Band gap, ionisation energy and electron affinity of sheets that contain selenium

This table gives calculated values of the band gap, ionisation energy and electron affinity for 10 sheets that contain selenium. All calculations were carried out with PBE in GPAW.

```
crystal         band gap (eV)  ionisation energy (eV)  electron affinity (eV)
As4SeS5                   2.2                   5.907                   3.752
Ga4SeS5                   2.1                   5.948                   3.850
Ge4SeS3                   1.5                   4.799                   3.335
Hf4SeS7                   1.1                   6.256                   5.138
PtSnSe3S                  0.8                   5.503                   4.688
SiGeSn2Se2S6              0.6                   6.263                   5.679
SiGeSn2Se6S2              0.4                   5.936                   5.550
ZrHf2TeSe3S2              0.2                   5.200                   4.998
Zr2Hf2Te3Se3S2            0.2                   5.143                   4.957
ZrSnSe2S2                 0.0                   6.225                   6.193
```

The ionisation energy and the electron affinity broadly move together. A crystal with a higher ionisation energy will usually have a larger electron affinity, though not always. Compare As4SeS5 with Zr2Hf2Te3Se3S2: As4SeS5 has the higher ionisation energy (5.907 eV against 5.143 eV) but the smaller electron affinity (3.752 eV against 4.957 eV). The highest ionisation energy here is that of SiGeSn2Se2S6, 6.263 eV, and the lowest is found for Ge4SeS3, 4.799 eV.